The table lists net spin moments per atom for 12 crystals of space group I4/mmm, calculated with LDA (VWN) in FLEUR. These calculations start from structures relaxed with PBEsol. The mean atomic mass column comes from the chemical formula, not from the calculations.

```
crystal	net moment per atom (μB)	mean atomic mass (u)
CeAg2Ge2	0.16	100.2
CeCo2Ge2	0.00	80.6
MnCo2NiPd12	0.73	94.3
VPt3	0.00	159.0
CoPt2	0.84	149.7
CeCu2Ge2	0.10	82.5
Co2NiPt	1.11	92.9
Mn2FeCoNi12	1.10	58.1
Nd2CuO4	0.80	59.4
YFe2Ge2	0.14	69.2
CePd2Si2	0.01	81.8
BaMn2As2	0.00	79.4
```

Averaged over the 3 crystals that contain nickel, net spin moment per atom is 0.98 μB. Over the remaining crystals it is 0.23 μB. No clear link between mean atomic mass and net spin moment per atom appears in these data.